For 6 films that contain oxygen, electron affinity, band gap and ionisation energy were computed with the unnamed code at the B3LYP level and are collected below. Before the present calculations, each structure was relaxed with PBE.

| crystal | crystal structure | film | electron affinity (eV) | band gap (eV) | ionisation energy (eV) |
|---|---|---|---|---|---|
| CO2(001) | P4_12_12 | 8.5 Å | 2.74 | 7.95 | 10.696 |
| V2Cd2O7(110) | C2/m | 5.5 Å | 4.14 | 4.36 | 8.502 |
| Zr3HfO8(010) | Immm | 10.4 Å | 3.78 | 4.39 | 8.172 |
| TiO2(001) | Pnma | 18.1 Å | 3.48 | 4.26 | 7.738 |
| HfTiO4(100) | C2/m | 12.2 Å | 2.81 | 3.99 | 6.797 |
| TaAlN2O(010) | Cc | 12.2 Å | 3.30 | 2.67 | 5.963 |

The largest band gap in the table belongs to CO2(001) (7.95 eV), the smallest to TaAlN2O(010) (2.67 eV). Where the ionisation energy is higher, the band gap is usually larger too. For V2Cd2O7(110) and Zr3HfO8(010), the trend is reversed: 8.502 eV against 8.172 eV in ionisation energy, but 4.36 eV against 4.39 eV in band gap, so the band gap of V2Cd2O7(110) is smaller.